For 10 crystals of space group R-3m, the table gives the mean nearest-neighbour distance and density as we calculate them with PET-OMat-S, using UPET. The mean atomic mass does not come from the calculations: it follows from the formula.

| crystal | mean nearest-neighbour distance (Å) | mean atomic mass (u) | density (g/cm³) |
|---|---|---|---|
| B6O | 1.583 | 12 | 2.60 |
| Li3NbFe3O8 | 2.068 | 27 | 4.25 |
| CoNiSi4 | 2.313 | 38 | 4.91 |
| TiNbAl2 | 2.873 | 49 | 4.70 |
| Ga3In2N5 | 2.213 | 51 | 7.62 |
| Zr3HfN4 | 2.278 | 64 | 8.78 |
| CrWN2 | 2.085 | 66 | 11.53 |
| SnPb4Se3S2 | 3.028 | 125 | 7.30 |
| CoPt | 2.654 | 127 | 15.53 |
| NbW4 | 2.764 | 166 | 16.65 |

Crystals with a higher density mostly have a higher mean atomic mass as well. Zr3HfN4 and SnPb4Se3S2 go against this tendency: Zr3HfN4 has the higher density (8.78 g/cm³ against 7.30 g/cm³), yet its mean atomic mass is lower, 64 u against 125 u. The volume per atom of SnPb4Se3S2 is 28.4 Å³, while that of Zr3HfN4 is 12.0 Å³. This difference outweighs the heavier atoms of SnPb4Se3S2 and makes it the less dense crystal. The density is highest for NbW4, at 16.65 g/cm³, and lowest for B6O, at 2.60 g/cm³.